The maximum atomic spin moment, degree of spin polarisation near the Fermi level and density of states near the Fermi level shown in the table for 14 crystals that contain oxygen are not measured but computed, using LDA as implemented in SIESTA 5.4.2. It should be kept in mind that the geometries come from a prior relaxation with PBE.

```
crystal    structure  max. spin moment of an atom (μB)  degree of spin polarisation (%)  DOS within 0.2 eV of the Fermi level (states/eV per atom)
Ba2CaOsO6      Fm-3m                               0.6                               32                                                        0.6
Li2IrWO6         R-3                               0.4                               41                                                        0.6
FeNi2O3        P-3m1                               3.6                               41                                                        1.3
CrPS2O2         Cmmm                               2.9                               46                                                        0.4
TaCrS2O2        Cmmm                               2.6                               54                                                        0.4
CdCo3O4        P-4m2                               2.5                               66                                                        1.1
Sr2ZrRuO6       I4/m                               1.3                               76                                                        0.3
BaSrV2O6       P-6m2                               0.3                               77                                                        0.5
Sr2HfRuO6       C2/m                               1.3                               81                                                        0.3
Fe2O3           R-3c                               1.0                               86                                                        0.9
TiVO4          I-4m2                               0.9                               89                                                        0.5
TaVO4           Cmmm                               1.7                               91                                                        0.6
VInO3            R32                               1.8                               96                                                        0.5
CrO2        P4_2/mnm                               2.0                              100                                                        0.3
```

The two ends of the table in maximum atomic spin moment are FeNi2O3, with 3.6 μB, and BaSrV2O6, with 0.3 μB, the former having the largest maximum atomic spin moment and the latter the smallest maximum atomic spin moment. The degree of spin polarisation near the Fermi level does not appear to follow the maximum atomic spin moment in any clear way for these crystals. Among the crystals in the table, 3 contain chromium. Their mean maximum atomic spin moment is 2.5 μB, whereas the mean for the others is 1.4 μB.